**Formation energy, mean nearest-neighbour distance and density across crystals that contain nitrogen**

This table gives calculated formation energy, mean nearest-neighbour distance and density for 16 crystals that contain nitrogen. The calculations used r2SCAN and were run in VASP. The mean atomic mass comes straight from the formula, not from the calculations.

```
crystal             formation energy (eV/atom)  mean nearest-neighbour distance (Å)  density (g/cm³)  mean atomic mass (u)
GaB3N4 (P-43m)                           -0.84                               1.6513             4.57                 19.77
Si2N2O (Cmc2_1)                          -1.88                               1.6634             2.80                 20.04
Al3BP2N2 (P-4m2)                         -0.91                               1.9561             2.94                 22.71
Y2ScAl3N6 (P3m1)                         -1.51                               1.9972             3.97                 32.31
AlGa2PN2 (I-4m2)                         -0.73                               2.0189             4.61                 37.57
ZnSnN2 (R3m)                              0.00                               2.0433             6.46                 53.03
NbMo2CN2 (I4mm)                          -0.44                               2.0885             8.31                 54.14
Sc2AlN3 (Immm)                           -1.86                               2.1309             4.20                 26.49
ZrHfAlN3 (P3m1)                          -1.70                               2.1457             8.72                 56.45
HfMoCN (R3m)                             -0.92                               2.1929            11.24                 75.11
Hf2N (rutile)                            -1.42                               2.2201            13.47                123.66
ZrHf3Nb2N6 (P-3m1)                       -1.74                               2.2280            10.92                 74.71
Zr2Hf3N5 (C2/m)                          -2.00                               2.2443            11.16                 78.80
YSc2In2N5 (Cmcm)                         -1.21                               2.2843             6.27                 47.85
Nb4As3N (C2)                             -0.62                               2.4564             7.89                 76.30
La2HfTe2N2 (P-6m2)                       -1.21                               2.5852             7.53                105.65
```

The highest formation energy belongs to ZnSnN2 (0.00 eV/atom), the lowest formation energy to Zr2Hf3N5 (-2.00 eV/atom). Knowing the formation energy of a crystal in this table says little about its mean nearest-neighbour distance.